# Results for crystals of space group Imm2 that contain phosphorus: band gaps

For 7 crystals of space group Imm2 that contain phosphorus I calculated the band gaps with PBEsol, using Quantum ESPRESSO. The results are in the table. I used structures that had been relaxed beforehand with LDA. Unlike the other columns, the mean atomic mass came from the formula alone.

```
crystal,mean atomic mass (u),band gap (eV)
TaNbP2,84,0.000
In3As2P,88,0.000
In3AsP2,80,0.321
Ga3As2P,65,1.038
Al3As2P,44,1.284
Ga3AsP2,58,1.292
Al3AsP2,36,1.310
```

The band gap and the mean atomic mass tended to move in opposite directions: where the band gap was larger, the mean atomic mass was mostly lower. One exception was Ga3AsP2: its band gap was larger than that of Al3As2P (1.292 eV against 1.284 eV), yet its mean atomic mass was higher (58 u against 44 u).

Ga3AsP2 and Al3AsP2 had nearly the same band gap (1.292 eV and 1.310 eV) but clearly different mean atomic mass: 58 u against 36 u. With only one element replaced by the next one down its group, the band gap went down each time (Al3AsP2 1.310 eV, Ga3AsP2 1.292 eV, In3AsP2 0.321 eV).